# Table of band gap and effective hole mass for crystals that contain carbon

The table lists the band gap and effective hole mass of 6 crystals that contain carbon, calculated with PBEsol in CP2K.

\begin{tabular}{lrrr}
\hline
crystal & structure & band gap (eV) & hole mass (mₑ) \\
\hline
LiC & Immm & 3.175 & 1.808 \\
Si2CN4 & P2\_1/m & 1.989 & 1.011 \\
HfSi4C5 & I-4 & 1.745 & 1.239 \\
TiSi2C3 & P6\_3mc & 1.084 & 0.768 \\
ZrSiC2 & R3m & 0.901 & 0.732 \\
Lu2H2C & I-4m2 & 0.490 & 0.471 \\
\hline
\end{tabular}

Crystals with a larger effective hole mass generally have a larger band gap as well, though not without exception. The tendency does not hold for HfSi4C5 and Si2CN4. Although HfSi4C5 has a larger effective hole mass (1.239 mₑ, against 1.011 mₑ for Si2CN4), its band gap of 1.745 eV is smaller than the 1.989 eV of Si2CN4.